Calculated bulk modulus and electronic permittivity for crystals that contain aluminium

Below are bulk modulus and electronic permittivity for 7 crystals that contain aluminium. The values come from PBEsol calculations run in VASP 6.6.1.

| crystal | structure | bulk modulus (GPa) | electronic relative permittivity |
|---|---|---|---|
| Al5InP6 | P3m1 | 82.9 | 8.73 |
| AlBN2 | P-4m2 | 268.6 | 4.86 |
| La2ScAlO6 | P4/mmm | 186.2 | 5.26 |
| ScAl2InS6 | R3 | 91.5 | 8.38 |
| Sr2VAlO6 | Fm-3m | 185.5 | 6.31 |
| AlInB3N5 | Cm | 261.9 | 5.66 |
| Al3AsP2 | P3m1 | 81.7 | 8.71 |

Al5InP6 has the highest electronic permittivity in the table, 8.73. AlBN2 has the lowest, 4.86. The table shows a tendency: a higher bulk modulus goes mostly with a lower electronic permittivity. Against the trend, Al5InP6 has a higher bulk modulus than Al3AsP2, 82.9 GPa against 81.7 GPa, and an electronic permittivity that is higher, 8.73 against 8.71.

Not all of these crystals need be possible to make, and such calculations do not settle it. Some exist only on paper.